The table lists the maximum zone-centre phonon frequency without LO shift, mean nearest-neighbour distance, minimum optical phonon frequency and density of 8 crystals of three elements, as calculated with SevenNet-l3i5 in SevenNet.

```
crystal	max. phonon at Γ, no LO shift (cm⁻¹)	mean nearest-neighbour distance (Å)	min. optical phonon at Γ (cm⁻¹)	density (g/cm³)
TaReB4 (P-6m2)	915.47	1.9459	-198	12.017
Mg4Ta2O9 (P321)	797.63	1.9462	50	5.803
Ta2NbN3 (P-6)	666.80	2.0932	117	11.736
Hf3SnO8 (Cmmm)	657.02	2.2000	-244	9.808
NiPt2Si6 (Immm)	339.92	2.3891	73	7.463
Al3SbAs2 (I-4m2)	354.43	2.5418	78	3.754
CdPtSi (half-Heusler)	169.62	2.6665	90	9.545
NaZnAs (P4/nmm)	181.60	2.7706	75	4.325
```

Crystals with a higher maximum zone-centre phonon frequency without LO shift tend to have a smaller mean nearest-neighbour distance. An exception is Al3SbAs2: its maximum zone-centre phonon frequency without LO shift is higher than that of NiPt2Si6 (354.43 cm⁻¹ against 339.92 cm⁻¹), yet its mean nearest-neighbour distance is larger (2.5418 Å against 2.3891 Å).

A negative value in the table denotes an imaginary phonon frequency. Such a frequency indicates that the structure is not stable in this form.